# Crystals that contain silicon: formation energy and volume per atom

Quantum ESPRESSO 7.5 was used with PBE to calculate formation energy and volume per atom. The calculations cover 16 crystals that contain silicon. The table below gives the results. The mean atomic mass is not a calculated result. It follows directly from the chemical formula.

| crystal | structure | formation energy (eV/atom) | volume per atom (Å³) | mean atomic mass (u) |
|---|---|---|---|---|
| SiGe3 | P6_3mc | 0.026 | 22.8 | 61 |
| SiGe7 | P-43m | 0.010 | 23.3 | 67 |
| VW3Si4Ge4 | Imm2 | −0.145 | 14.3 | 84 |
| MoSiGe | P2_1/m | −0.307 | 15.1 | 66 |
| ZnSiP2 | I-42d | −0.332 | 19.3 | 39 |
| CaSi2 | P4_132 | −0.336 | 21.6 | 32 |
| YOs2ReSi2 | Cmmm | −0.376 | 16.5 | 119 |
| Co3RuSi8 | Pm-3m | −0.384 | 13.4 | 42 |
| HfWSi | Ima2 | −0.416 | 16.5 | 130 |
| NbWMoSi6 | I4mm | −0.431 | 14.0 | 60 |
| Co3NiSi8 | Pmmm | −0.447 | 12.9 | 38 |
| NbPdSi | Pnma | −0.688 | 15.3 | 76 |
| Zr4Ti3TaSi8 | Pm | −0.799 | 16.4 | 57 |
| Ti2SiN | R-3m | −1.122 | 12.6 | 34 |
| Na4SiCO6 | C2 | −1.892 | 13.2 | 19 |
| Na2ZnSiO4 | Pc | −2.133 | 13.0 | 25 |

As a rule, the volume per atom is larger in crystals whose formation energy is higher. Compare Co3RuSi8 with Zr4Ti3TaSi8. The formation energy is −0.384 eV/atom for Co3RuSi8 and −0.799 eV/atom for Zr4Ti3TaSi8, so it is higher for Co3RuSi8. The volume per atom is 13.4 Å³ for Co3RuSi8 and 16.4 Å³ for Zr4Ti3TaSi8, which is smaller for Co3RuSi8. Of the crystals in the table, 4 contain germanium. Their mean volume per atom is 18.9 Å³. For the rest the mean is 15.4 Å³.